For 13 films that contain selenium, the surface energy and mean nearest-neighbour distance were calculated with MACE-MPA-0 using MACE, and the results are collected in the table below.

<table>
<tr><th>crystal</th><th>crystal structure</th><th>film</th><th>surface energy (J/m²)</th><th>mean nearest-neighbour distance (Å)</th></tr>
<tr><td>BaPSe3(010)</td><td>P2_1/c</td><td>8.1 Å</td><td>0.33</td><td>2.443</td></tr>
<tr><td>TaNbSe8(100)</td><td>P422</td><td>5.9 Å</td><td>0.06</td><td>2.648</td></tr>
<tr><td>MgScSe2I(100)</td><td>I-4m2</td><td>6.4 Å</td><td>0.37</td><td>2.644</td></tr>
<tr><td>Al2Se3(010)</td><td>Cc</td><td>6.7 Å</td><td>0.06</td><td>2.403</td></tr>
<tr><td>ZnBe3TeSe2S(010)</td><td>Cm</td><td>11.4 Å</td><td>0.55</td><td>2.220</td></tr>
<tr><td>La2SeO2(11-20)</td><td>P-3m1</td><td>4.0 Å</td><td>0.76</td><td>2.380</td></tr>
<tr><td>ZnAlAsSe(11-20)</td><td>R3m</td><td>6.0 Å</td><td>0.51</td><td>2.419</td></tr>
<tr><td>GeSnTeSe(11-20)</td><td>R3m</td><td>10.5 Å</td><td>0.28</td><td>2.722</td></tr>
<tr><td>Zn2Hg3Te3Se2(11-20)</td><td>R3m</td><td>6.7 Å</td><td>0.11</td><td>2.630</td></tr>
<tr><td>AgSe(110)</td><td>zinc blende</td><td>8.4 Å</td><td>0.17</td><td>2.543</td></tr>
<tr><td>Pb3Se2S(11-20)</td><td>P-3m1</td><td>6.4 Å</td><td>0.43</td><td>2.930</td></tr>
<tr><td>Mg6Se5S(010)</td><td>C2/m</td><td>17.2 Å</td><td>0.55</td><td>2.653</td></tr>
<tr><td>LaSe(110)</td><td>rock salt</td><td>17.0 Å</td><td>0.84</td><td>3.011</td></tr>
</table>

Of the crystals in the table, LaSe(110) has the largest mean nearest-neighbour distance (3.011 Å) and ZnBe3TeSe2S(010) the smallest (2.220 Å). The surface energy does not appear to follow the mean nearest-neighbour distance in any consistent way across this set of crystals. In mean nearest-neighbour distance, TaNbSe8(100) and Mg6Se5S(010) are almost equal, at 2.648 Å and 2.653 Å. In surface energy, by contrast, they differ distinctly, at 0.06 J/m² and 0.55 J/m².